Below are the electron affinity, minimum direct gap and ionisation energy of 14 films that contain oxygen. They were calculated, not measured. The method was LDA, and the program was SIESTA 5.4.2. The geometries come from a prior relaxation with PBEsol.

```
crystal        crystal structure    film  electron affinity (eV)  minimum direct gap (eV)  ionisation energy (eV)
YNbO4(001)                  P2/c  10.5 Å                   3.873                     3.56                    7.36
NbVO5(010)                    Cm   5.6 Å                   5.058                     1.81                    6.76
Sr2ScVO6(100)               I4/m   8.3 Å                   4.483                     1.64                    6.06
SiGeO4(010)               P2_1/c   8.6 Å                   5.769                     2.80                    8.57
TiGeO4(010)                 Cmmm   9.6 Å                   7.002                     0.62                    7.63
HfTiO4(001)                 P2_1  15.1 Å                   2.093                     2.51                    4.59
Y2Hf2O7(010)                C2/m   4.7 Å                   1.851                     3.33                    5.14
MgTa2O6(001)            P4_2/mnm  13.8 Å                   5.023                     2.54                    7.56
Al4SiO8(001)                C2/m  14.8 Å                   4.436                     2.50                    6.94
YAlO3(100)                  Pnma   5.3 Å                   2.680                     3.36                    6.04
TaInO4(001)                 P2/c   5.2 Å                   4.450                     2.66                    7.04
ZrO2(010)                 Pca2_1  10.1 Å                   3.940                     3.32                    7.17
Al2O3(001)                  C2/m   5.5 Å                   3.958                     3.05                    7.00
Y2Si2O7(110)                C2/m  16.1 Å                   2.270                     4.27                    6.54
```

Where the electron affinity is larger, the ionisation energy is mostly higher too. An exception appears with NbVO5(010) and YNbO4(001). With 5.058 eV, NbVO5(010) has the larger electron affinity, while YNbO4(001) has 3.873 eV. The ionisation energy of NbVO5(010), 6.76 eV, is lower than the 7.36 eV of YNbO4(001).